## Results for crystals with the diamond structure: density and volume per atom

The table covers 8 crystals with the diamond structure. Its columns give the density and volume per atom. Every value comes from a calculation with revPBE in VASP 6.6.1.

```
crystal  density (g/cm³)  volume per atom (Å³)
Nb                  5.86                 26.31
Se                  4.02                 32.63
Ga                  4.41                 26.28
Zn                  4.14                 26.23
Mg                  0.96                 41.91
La                  6.04                 38.16
B                   2.13                  8.43
Hf                  8.21                 36.11
```

No clear trend links the volume per atom to the density in these crystals. To get the density, divide the mean atomic mass by the volume per atom. Use u for the mass and Å³ for the volume. Then multiply by 1.6605 for g/cm³. Mg has the largest volume per atom in the table, at 41.91 Å³. B has the smallest, at 8.43 Å³.